Calculated lattice parameter b, density of states near the Fermi level and density for a set of crystals of space group Pmm2 that contain indium

The table lists lattice parameter b, density of states near the Fermi level and density for 6 crystals of space group Pmm2 that contain indium, calculated at the vdW-DF-C09 level with SIESTA 5.4.2. Mean atomic masses are taken from the formulas rather than computed.

\begin{tabular}{lrrrr}
\hline
crystal & b (Å) & DOS within 0.2 eV of the Fermi level (states/eV per atom) & mean atomic mass (u) & density (g/cm³) \\
\hline
In2NiCuAg4 & 5.608 & 0.392 & 97.92 & 9.85 \\
In2CuAg4Au & 5.831 & 0.305 & 115.20 & 10.90 \\
In2CuAg4Pd & 5.660 & 0.316 & 103.89 & 10.15 \\
InB3SbN3 & 6.429 & 0.196 & 38.88 & 3.45 \\
InBSbN & 5.806 & 0.291 & 65.35 & 5.93 \\
LuYGa2In4 & 4.482 & 0.395 & 107.83 & 8.12 \\
\hline
\end{tabular}

Density of states near the Fermi level and lattice parameter b tend to move in opposite directions across the table. The trend does not hold for In2CuAg4Au and InBSbN: with a higher density of states near the Fermi level (0.305 states/eV per atom against 0.291 states/eV per atom), In2CuAg4Au has a larger lattice parameter b (5.831 Å against 5.806 Å). The density of states near the Fermi level barely separates In2NiCuAg4 (0.392 states/eV per atom) from LuYGa2In4 (0.395 states/eV per atom), whereas the lattice parameter b does: 5.608 Å against 4.482 Å.